The table below lists the shear modulus, elastic constant C11, elastic constant C12 and formation energy of 7 crystals of two elements, all calculated with PBE+D3 in VASP.

```
crystal    structure  shear modulus (GPa)  C11 (GPa)  C12 (GPa)  formation energy (eV/atom)
SiC      zinc blende                  190     391.47      130.7                       -0.29
SiC           P6_3mc                  189     497.52      107.6                       -0.29
SiC         wurtzite                  188     504.35      105.1                       -0.28
BP       zinc blende                  166     347.19       75.8                       -0.46
Mg3P2          P-3m1                   31     122.72       58.2                       -0.71
ZnSe     zinc blende                   28      86.82       52.6                       -0.70
MgTe       rock salt                   34      99.77       25.6                       -0.86
```

In this set, no crystal exceeds SiC (wurtzite) in elastic constant C11 (504.35 GPa), and none falls below ZnSe (86.82 GPa). There is a general tendency for the elastic constant C11 to be higher where the formation energy is higher. Compare ZnSe with Mg3P2. Although ZnSe has the higher formation energy (-0.70 eV/atom versus -0.71 eV/atom), its elastic constant C11 of 86.82 GPa is lower than that of Mg3P2, which is 122.72 GPa. A useful split is between the 3 crystals that contain carbon and the others. The mean elastic constant C11 is 464.45 GPa for the former and 164.12 GPa for the latter.